Here we compare 9 crystals that contain sulfur in terms of their density and volume per atom. The values were computed with PBE+D4, using GPAW 26.7.0. The mean atomic mass is included for reference. It comes from the formula, not from the calculations.

```
crystal  structure  density (g/cm³)  mean atomic mass (u)  volume per atom (Å³)
HgS      rock salt            9.278                   116                 20.82
DyS      CsCl type            8.246                    97                 19.59
TaS2      P6_3/mmc            7.181                    82                 18.89
HfS2     CdI2 type            6.074                    81                 22.11
ZrS      rock salt            5.893                    62                 17.37
SnS2     CdI2 type            4.484                    61                 22.57
ZrS2     CdI2 type            3.861                    52                 22.27
ZnS       wurtzite            4.155                    49                 19.47
MnS      rock salt            4.761                    43                 15.17
```

No clear connection between the volume per atom and the density emerges from these data. To obtain the density, divide the mean atomic mass in u by the volume per atom in Å³, then multiply by 1.6605 to express it in g/cm³.